Calculations with PBEsol in Quantum ESPRESSO 7.5 gave mean nearest-neighbour distance and density of states near the Fermi level for 9 crystals that contain zirconium, as tabulated below. Unlike the other columns, mean atomic mass follows from the formula alone.

| crystal | mean atomic mass (u) | mean nearest-neighbour distance (Å) | DOS within 0.2 eV of the Fermi level (states/eV per atom) |
|---|---|---|---|
| ZrTiC (R3m) | 50 | 2.1665 | 0.528 |
| ZrCrN2 (R-3m) | 43 | 2.1306 | 0.213 |
| ZrZnNi4 (F-43m) | 65 | 2.4875 | 0.616 |
| Zr4CN (Cmmm) | 65 | 2.2644 | 0.633 |
| ZrAu7Pt (Imm2) | 185 | 2.7921 | 0.542 |
| ZrHfW2Mo2 (Imm2) | 138 | 2.8098 | 0.477 |
| ZrHf (WC type) | 135 | 3.1224 | 0.907 |
| ZrHf4N5 (I4/mmm) | 88 | 2.2447 | 0.305 |
| Zr2N (rutile) | 65 | 2.2486 | 0.509 |

Mean atomic mass and mean nearest-neighbour distance tend to rise together: where mean atomic mass is higher, mean nearest-neighbour distance is usually larger. Compare ZrAu7Pt and ZrHf: ZrAu7Pt has the higher mean atomic mass (185 u, 135 u), yet its mean nearest-neighbour distance of 2.7921 Å is smaller than that of ZrHf, 3.1224 Å. ZrHf has the largest mean nearest-neighbour distance, 3.1224 Å, and ZrCrN2 the smallest, 2.1306 Å.